## Calculated volume per atom and density of crystals of space group R3m

The table lists the volume per atom and density of 9 crystals of space group R3m, calculated with PBE in Quantum ESPRESSO 7.5. The mean atomic mass is not a calculated result. It follows from the chemical formula.

```
crystal      volume per atom (Å³)  density (g/cm³)  mean atomic mass (u)
InB4PN4                     8.835             4.61                  24.5
AlGaPN                     15.946             3.69                  35.4
SrTiSnPbO6                 13.178             7.02                  55.7
Si3Ge3PbC                  20.632             5.25                  65.2
Ga2In2As3P                 25.895             5.01                  78.1
Si3Ge5Pb2                  26.181             5.47                  86.2
AlGaIn2Sb4                 33.122             5.10                 101.7
Ge2BiSb3Te8                31.034             6.65                 124.3
La2AgIrSb2                 27.982             8.12                 136.9
```

Of all entries, La2AgIrSb2 has the highest density (8.12 g/cm³). The lowest belongs to AlGaPN (3.69 g/cm³). The density and the mean atomic mass tend to rise together. Where the density is higher, the mean atomic mass is mostly higher.

SrTiSnPbO6 departs from the tendency relative to AlGaIn2Sb4: a higher density (7.02 g/cm³ against 5.10 g/cm³) with a lower mean atomic mass (55.7 u against 101.7 u). Although the atoms of AlGaIn2Sb4 are heavier than those of SrTiSnPbO6, AlGaIn2Sb4 has the lower density. Its volume per atom is 33.122 Å³, against 13.178 Å³ for SrTiSnPbO6. Since density is mean atomic mass divided by volume per atom, this volume difference accounts for the result. For the 3 crystals that contain phosphorus, the mean density is 4.44 g/cm³, compared with 6.27 g/cm³ for the others.

PBE tends to overestimate volumes slightly. The densities are therefore slightly too low.